**Calculated width of the top valence band, volume per atom and c/a ratio of crystals that contain gallium**

For 9 crystals that contain gallium, the table lists width of the top valence band, volume per atom and c/a ratio. These are calculated values, obtained with PBEsol in the unnamed code.

| crystal | top valence band width (eV) | volume per atom (Å³) | c/a |
|---|---|---|---|
| LaGaO3 (R-3c) | 0.67 | 11.7 | 2.404 |
| Ga2O3 (corundum) | 0.45 | 9.7 | 2.690 |
| AgGaS2 (chalcopyrite) | 0.91 | 21.0 | 1.858 |
| GaCuSe2 (chalcopyrite) | 1.02 | 21.5 | 1.988 |
| GaAgSe2 (chalcopyrite) | 0.96 | 24.3 | 1.877 |
| CdGa2Te4 (I-4) | 1.05 | 31.4 | 1.931 |
| GaN (P4_2/mnm) | 1.95 | 11.9 | 0.582 |
| Zn3InGaO6 (R3m) | 0.62 | 11.8 | 12.577 |
| InGaZnO4 (R3m) | 0.50 | 11.7 | 7.769 |

- GaN has the largest width of the top valence band in the table, at 1.95 eV, and Ga2O3 the smallest, at 0.45 eV.
- If you compare two crystals, the one with the larger volume per atom usually has the larger width of the top valence band as well.
- The trend breaks down for GaAgSe2 and GaN. Although GaAgSe2 has the larger volume per atom of the two (24.3 Å³ and 11.9 Å³), its width of the top valence band is smaller than that of GaN (0.96 eV and 1.95 eV).